The table holds calculated net spin moment per atom and formation energy of 12 crystals of space group P4/mmm. Method: PBE. Program: GPAW.

| crystal | net moment per atom (μB) | formation energy (eV/atom) |
|---|---|---|
| Cd2Co6CN | 0.599 | 0.08 |
| Fe4Co3Pd | 2.094 | 0.00 |
| MnAl2W | 0.616 | -0.05 |
| Mn2ZnAl | 1.295 | -0.10 |
| Fe3Pt2 | 1.843 | -0.16 |
| FeCuPt2 | 1.015 | -0.17 |
| Fe2NiCuPt4 | 1.093 | -0.18 |
| Co2SiGe | 0.245 | -0.22 |
| MnPd | 0.000 | -0.24 |
| Al4CoCu2Rh | 0.071 | -0.50 |
| Al2FeBi3O9 | 0.159 | -1.62 |
| Sr2RuSnO6 | 0.204 | -1.92 |

Crystals with a larger net spin moment per atom mostly have a higher formation energy as well. Compare Fe3Pt2 and Cd2Co6CN. For Fe3Pt2, the net spin moment per atom is 1.843 μB, for Cd2Co6CN it is 0.599 μB. So the net spin moment per atom of Fe3Pt2 is larger. But the formation energy of Fe3Pt2, -0.16 eV/atom, is lower than that of Cd2Co6CN, 0.08 eV/atom. Cd2Co6CN has the highest formation energy in the table, 0.08 eV/atom. The lowest formation energy belongs to Sr2RuSnO6, with -1.92 eV/atom.